Ionisation energy, minimum direct gap and electron affinity across a set of films that contain indium

For 6 films that contain indium the table gives ionisation energy, minimum direct gap and electron affinity. The numbers were calculated with revPBE+D3(BJ), run in SIESTA 5.4.2. Before these calculations, the structures had been relaxed with PBE.

| crystal | crystal structure | film | ionisation energy (eV) | minimum direct gap (eV) | electron affinity (eV) |
|---|---|---|---|---|---|
| Ga2In3Sb4As(11-20) | R3m | 9.0 Å | 4.46 | 0.9 | 3.557 |
| In2SbP(11-20) | P3m1 | 6.7 Å | 4.79 | 1.2 | 3.989 |
| InCuSeS(010) | Cc | 12.1 Å | 4.85 | 0.7 | 4.171 |
| Al2In3Sb3As2(11-20) | R3m | 4.4 Å | 4.90 | 1.6 | 3.387 |
| InN(10-10) | wurtzite | 6.2 Å | 5.02 | 0.8 | 4.203 |
| InHO2(100) | Pmn2_1 | 11.7 Å | 6.06 | 1.5 | 4.564 |

The electron affinity spans from Al2In3Sb3As2(11-20), at 3.387 eV, to InHO2(100), at 4.564 eV. On the whole, the crystals with a larger electron affinity are also the ones with a higher ionisation energy.

Compare In2SbP(11-20) and Al2In3Sb3As2(11-20). The electron affinity of In2SbP(11-20) is larger (3.989 eV against 3.387 eV), but its ionisation energy is lower (4.79 eV against 4.90 eV). Averaged over the 3 crystals that contain antimony, the electron affinity is 3.644 eV, against 4.313 eV for the rest.